Films that contain chlorine: band gap and surface energy

The table lists the band gap and surface energy of 11 films that contain chlorine. All values were calculated with PBE in CP2K.

| crystal | crystal structure | film | band gap (eV) | surface energy (J/m²) |
|---|---|---|---|---|
| K2WCl6(111) | Fm-3m | 11.5 Å | 0.00 | 0.072 |
| Cs2WCl6(111) | Fm-3m | 18.3 Å | 0.00 | 0.070 |
| ZrBrCl(100) | P4/nmm | 4.6 Å | 0.00 | -0.117 |
| Ag2BrCl(11-20) | R-3m | 6.1 Å | 0.72 | 0.301 |
| K2PdCl6(111) | Fm-3m | 17.2 Å | 1.23 | 0.072 |
| CuCl(110) | zinc blende | 7.7 Å | 1.69 | -0.037 |
| BiSeCl(001) | Pnma | 7.8 Å | 1.78 | 0.081 |
| K2BrCl(11-20) | R-3m | 6.9 Å | 3.71 | 0.245 |
| KCl(110) | rock salt | 11.3 Å | 4.25 | 0.262 |
| K2NaCl3(11-20) | P-3m1 | 8.6 Å | 4.29 | 0.261 |
| LaCl3(0001) | P6_3/m | 8.7 Å | 4.51 | 0.306 |

Of all crystals listed, LaCl3(0001) has the highest surface energy (0.306 J/m²). ZrBrCl(100) has the lowest surface energy (-0.117 J/m²). Crystals with a higher surface energy tend to have a larger band gap. The trend is not strict. Compare Ag2BrCl(11-20) with BiSeCl(001). The surface energy is 0.301 J/m² for Ag2BrCl(11-20) and 0.081 J/m² for BiSeCl(001). The band gap, however, is 0.72 eV for Ag2BrCl(11-20) and 1.78 eV for BiSeCl(001), so that of Ag2BrCl(11-20) is smaller. Another exception is found for K2WCl6(111) and CuCl(110). The surface energy of K2WCl6(111) is higher, at 0.072 J/m² compared with -0.037 J/m² for CuCl(110). Yet the band gap of K2WCl6(111) is smaller, at 0.00 eV compared with 1.69 eV. Ag2BrCl(11-20) and LaCl3(0001) are almost equal in surface energy. They are far apart in band gap: 0.72 eV against 4.51 eV. Their values of surface energy are 0.301 J/m² and 0.306 J/m².